**Crystals that contain oxygen: band gap and maximum atomic spin moment**

For 9 crystals that contain oxygen we calculated the band gap and maximum atomic spin moment with LDA+U in SIESTA, and the table collects those values. We took the structures as relaxed with PBE and then ran the calculations on them.

<table>
<tr><th>crystal</th><th>structure</th><th>band gap (eV)</th><th>max. spin moment of an atom (μB)</th></tr>
<tr><td>VAsO4</td><td>Cmcm</td><td>1.0</td><td>1.88</td></tr>
<tr><td>CuCrO2</td><td>C2/m</td><td>1.9</td><td>2.87</td></tr>
<tr><td>HfTiNi2O6</td><td>R3</td><td>2.8</td><td>1.72</td></tr>
<tr><td>LiCrO2</td><td>C2/m</td><td>2.5</td><td>2.83</td></tr>
<tr><td>Li2Mn3NiO8</td><td>R-3m</td><td>0.5</td><td>3.08</td></tr>
<tr><td>HfNiO3</td><td>R-3</td><td>3.2</td><td>1.73</td></tr>
<tr><td>MgCo7O8</td><td>P3m1</td><td>0.6</td><td>2.72</td></tr>
<tr><td>TiNiO3</td><td>R-3</td><td>2.6</td><td>1.71</td></tr>
<tr><td>MnFeC2O6</td><td>R-3</td><td>0.0</td><td>4.66</td></tr>
</table>

The band gap spans from 0.0 eV for MnFeC2O6 up to 3.2 eV for HfNiO3. There's a tendency here in the other direction. Where the band gap is larger, the maximum atomic spin moment is usually smaller. Against the trend, CuCrO2 has a larger band gap than MgCo7O8, 1.9 eV against 0.6 eV, and a maximum atomic spin moment that is larger, 2.87 μB against 2.72 μB. There is another exception in LiCrO2 and VAsO4. Of the two, LiCrO2 has the larger band gap, 2.5 eV against 1.0 eV, yet its maximum atomic spin moment is larger than that of VAsO4: 2.83 μB compared with 1.88 μB. For the band gap, the 4 crystals that contain nickel give a mean of 2.3 eV, and all the others a mean of 1.2 eV.